## Net spin moment per atom, formation energy, density of states near the Fermi level and mean nearest-neighbour distance computed for crystals that contain platinum

What follows is a table of net spin moment per atom, formation energy, density of states near the Fermi level and mean nearest-neighbour distance for 6 crystals that contain platinum, computed with r2SCAN in VASP.

| crystal | structure | net moment per atom (μB) | formation energy (eV/atom) | DOS within 0.2 eV of the Fermi level (states/eV per atom) | mean nearest-neighbour distance (Å) |
|---|---|---|---|---|---|
| Mn2Pd5Pt | P4/mmm | 1.2 | -0.40 | 0.809 | 2.76 |
| MnFePt6 | P4/mmm | 1.2 | -0.42 | 0.637 | 2.74 |
| Co7Pt | Fm-3m | 1.7 | -0.04 | 0.820 | 2.54 |
| CoNiPt2 | P3m1 | 0.9 | -0.03 | 0.978 | 2.52 |
| FeNi4Pd2Pt | P4mm | 0.9 | -0.07 | 0.960 | 2.52 |
| CoPt2RuSi4 | Pm | 0.0 | -0.65 | 0.175 | 2.35 |

Of the crystals in the table, CoNiPt2 has the highest formation energy (-0.03 eV/atom) and CoPt2RuSi4 the lowest formation energy (-0.65 eV/atom). The formation energy and the density of states near the Fermi level mostly move together in this table, with a higher formation energy usually meaning a higher density of states near the Fermi level. Compare Co7Pt with FeNi4Pd2Pt: the formation energy is -0.04 eV/atom for Co7Pt and -0.07 eV/atom for FeNi4Pd2Pt, so Co7Pt has the higher formation energy. Even so, its density of states near the Fermi level of 0.820 states/eV per atom is lower than the 0.960 states/eV per atom of FeNi4Pd2Pt.